Worked example: density, mean nearest-neighbour distance and density of states near the Fermi level of crystals that contain iridium

Consider the following 17 crystals that contain iridium. Their density, mean nearest-neighbour distance and density of states near the Fermi level were calculated using VASP at the r2SCAN level, and the results are given in the table.

```
crystal,structure,density (g/cm³),mean nearest-neighbour distance (Å),DOS within 0.2 eV of the Fermi level (states/eV per atom)
PdPtIr2Si4,Pm,11.3,2.4087,0.15
Al3Ir,P6_3/mmc,7.4,2.5085,0.20
YIrC2,Amm2,9.3,1.8728,0.22
Al4CuIr,I422,6.7,2.5438,0.33
HfVIr6,Fm-3m,19.6,2.7441,0.50
BaSrIrO4,I4mm,7.8,2.1722,0.53
ScIr2,cubic Laves,14.2,2.7565,0.61
CoIrSi,P6_3/mmc,12.9,2.3947,0.62
CaIrO3,Cmcm,8.2,2.0791,0.63
BaIrO3,cubic perovskite,9.5,2.1870,0.78
NiIrSi,half-Heusler,11.1,2.3842,0.79
Hf2Ir,I4/mcm,15.4,2.7702,0.81
Cu6RhIr,P-6m2,11.5,2.5693,0.82
CaIr2,cubic Laves,13.2,2.8195,0.90
Ir3Si,Cu3Au type,18.2,2.6929,0.95
CuIr,R-3m,16.1,2.6212,1.13
IrMo3,Pm-3n,13.0,2.5604,1.14
```

Crystals with a larger mean nearest-neighbour distance tend, on the whole, to have a higher density as well. Compare Al4CuIr with BaIrO3. The mean nearest-neighbour distance of Al4CuIr is larger (2.5438 Å against 2.1870 Å), while its density is lower (6.7 g/cm³ against 9.5 g/cm³). Of all the crystals listed, CaIr2 has the largest mean nearest-neighbour distance (2.8195 Å) and YIrC2 the smallest (1.8728 Å). Al4CuIr and IrMo3 have almost the same mean nearest-neighbour distance, 2.5438 Å and 2.5604 Å, but clearly different densities: 6.7 g/cm³ and 13.0 g/cm³.